## Results for crystals of space group R3m that contain oxygen: longitudinal speed of sound, mean nearest-neighbour distance, bulk modulus and shear modulus

Calculations with PBE in the unnamed plane-wave code were carried out for 8 crystals of space group R3m that contain oxygen. The table gives the resulting longitudinal speed of sound, mean nearest-neighbour distance, bulk modulus and shear modulus.

```
crystal   longitudinal speed of sound (km/s)  mean nearest-neighbour distance (Å)  bulk modulus (GPa)  shear modulus (GPa)
HgSnCO                                   4.3                                2.109                  98                45.53
ZnInTlO4                                 4.7                                2.104                 122                34.69
ZnCdO2                                   4.8                                2.043                 104                25.50
ZnGaTlO4                                 5.2                                2.024                 140                45.23
CuAg3SO                                  3.2                                2.021                  58                 2.57
ZnAlTlO4                                 5.5                                1.979                 148                50.17
MgAlInO4                                 7.2                                1.961                 155                66.14
MgGa2O4                                  7.2                                1.956                 162                78.09
```

The mean nearest-neighbour distance ranges from 1.956 Å for MgGa2O4 to 2.109 Å for HgSnCO. Across the table, the longitudinal speed of sound tends to decrease as the mean nearest-neighbour distance increases, though not in every case. The tendency does not hold for ZnInTlO4 and CuAg3SO: with 2.104 Å the mean nearest-neighbour distance of ZnInTlO4 is larger than the 2.021 Å of CuAg3SO, while the longitudinal speed of sound of ZnInTlO4, 4.7 km/s, is higher than that of CuAg3SO, 3.2 km/s. ZnGaTlO4 and CuAg3SO differ little in mean nearest-neighbour distance, with 2.024 Å and 2.021 Å respectively, but considerably in longitudinal speed of sound, with 5.2 km/s and 3.2 km/s. The sequence ZnAlTlO4 1.979 Å, ZnGaTlO4 2.024 Å, ZnInTlO4 2.104 Å replaces one element by the next heavier member of its group, and the mean nearest-neighbour distance increases at every step.